Calculations with rev-vdW-DF2 in Quantum ESPRESSO gave the interlayer binding energy and electron affinity shown below for 7 sheets that contain tellurium.

```
crystal,form,binding energy of the two layers (J/m²),electron affinity (eV)
WTe2,"turned 180°, Te over W",0.362,3.84
MoTe2,"parallel, Te over Te",0.207,4.01
GeBi2Te4,"parallel, Te over Te",0.187,4.37
PbSb2Te4,"parallel, Te over Te",0.181,4.50
SnBiSbTe4,"turned 180°, Te over Sb",0.310,4.50
SnSb2Te4,"parallel, Te over a deeper Te",0.352,4.51
PbBi2Te4,"parallel, Te over Bi",0.280,4.55
```

The electron affinity ranges from 3.84 eV for WTe2 to 4.55 eV for PbBi2Te4. In this table, the interlayer binding energy and the electron affinity show no clear relation. Averaged over the 3 crystals that contain antimony, the electron affinity is 4.50 eV. Over the remaining crystals it is 4.19 eV.